The densities of states near the Fermi level tabulated here were calculated for 12 crystals that contain germanium. The calculations used LDA and were run in PySCF. Each structure had already been relaxed with PBEsol, and these calculations were performed on the resulting geometries. Unlike the other columns, the mean atomic mass is taken from the formula rather than from the calculations.

```
crystal	mean atomic mass (u)	DOS within 0.2 eV of the Fermi level (states/eV per atom)
SiGeSn (P-3m1)	73.14	0.033
Ge7Pb (P3m1)	89.45	0.114
SiGe2Pb (R3m)	95.14	0.123
MoSiGe (I4mm)	65.55	0.134
Ge2C (P-3m1)	52.42	0.200
GeSn2C (Pmm2)	80.52	0.311
Ge5Pb3 (P3m1)	123.09	0.326
BaGe (Cmcm)	104.98	0.353
TaVGe2 (Pmm2)	94.29	0.513
MnAlGe (P4/nmm)	51.52	0.648
Hf3Ge2 (P4/mbm)	136.15	0.704
Ca3GeN (Pm-3m)	41.37	0.750
```

Within this set, knowing the mean atomic mass of a crystal says little about its density of states near the Fermi level. The densities of states near the Fermi level of SiGe2Pb and TaVGe2, at 0.123 states/eV per atom and 0.513 states/eV per atom, are well apart, even though their mean atomic masses are nearly equal at 95.14 u and 94.29 u. Splitting the table, the 3 entries that contain silicon average 0.097 states/eV per atom in density of states near the Fermi level, compared with 0.435 states/eV per atom for the others. The density of states near the Fermi level ranges from 0.033 states/eV per atom for SiGeSn up to 0.750 states/eV per atom for Ca3GeN.